With PBE+D3(BJ) in the unnamed code, we calculate the minimum optical phonon frequency, maximum zone-centre phonon frequency without LO shift and Young's modulus of 18 crystals that contain sulfur and list them below.

| crystal | structure | min. optical phonon at Γ (cm⁻¹) | max. phonon at Γ, no LO shift (cm⁻¹) | Young's modulus (GPa) |
|---|---|---|---|---|
| ZrPtS4 | P2/c | -41.7 | 340 | 49 |
| Sb4Te3S3 | P2/m | -25.1 | 240 | 57 |
| In8Se5S3 | P3m1 | 13.1 | 268 | 39 |
| As4Te3S3 | R3m | 15.2 | 276 | 64 |
| GaS | P6_3mc | 15.5 | 358 | 54 |
| Ga4Te2SeS | P3m1 | 20.1 | 294 | 44 |
| In2SeS | P3m1 | 20.9 | 272 | 40 |
| GaS | P6_3/mmc | 22.4 | 358 | 53 |
| ReMo3S8 | P-6m2 | 24.0 | 467 | 102 |
| WMoS2O2 | P-6m2 | 24.6 | 665 | 119 |
| Sn2SeS3 | P3m1 | 28.7 | 335 | 55 |
| ReWSeS3 | P3m1 | 29.9 | 413 | 76 |
| PtPbS4 | P-3m1 | 31.4 | 309 | 56 |
| CrMoS4 | P-6m2 | 37.9 | 500 | 105 |
| ZrHf2S6 | C2/m | 54.9 | 329 | 68 |
| Zr2TeSeS2 | Pm | 75.2 | 305 | 55 |
| MoTeS | R3m | 162.1 | 410 | 99 |
| VS2 | CdI2 type | 256.6 | 448 | 105 |

The maximum zone-centre phonon frequency without LO shift and the Young's modulus mostly go up together in this table. Compare ZrPtS4 and Sb4Te3S3. The maximum zone-centre phonon frequency without LO shift of ZrPtS4 is higher, 340 cm⁻¹ against 240 cm⁻¹, but its Young's modulus is lower: 49 GPa against 57 GPa. We find a further counterexample in GaS (P6_3/mmc) and As4Te3S3. The maximum zone-centre phonon frequency without LO shift of GaS (P6_3/mmc) is higher (358 cm⁻¹ compared with 276 cm⁻¹), but the Young's modulus of GaS (P6_3/mmc) is lower than that of As4Te3S3, at 53 GPa against 64 GPa. The Young's modulus ranges from 39 GPa for In8Se5S3 to 119 GPa for WMoS2O2. In this table, a negative frequency marks an imaginary mode. An imaginary mode tells us that the structure is not stable in this form.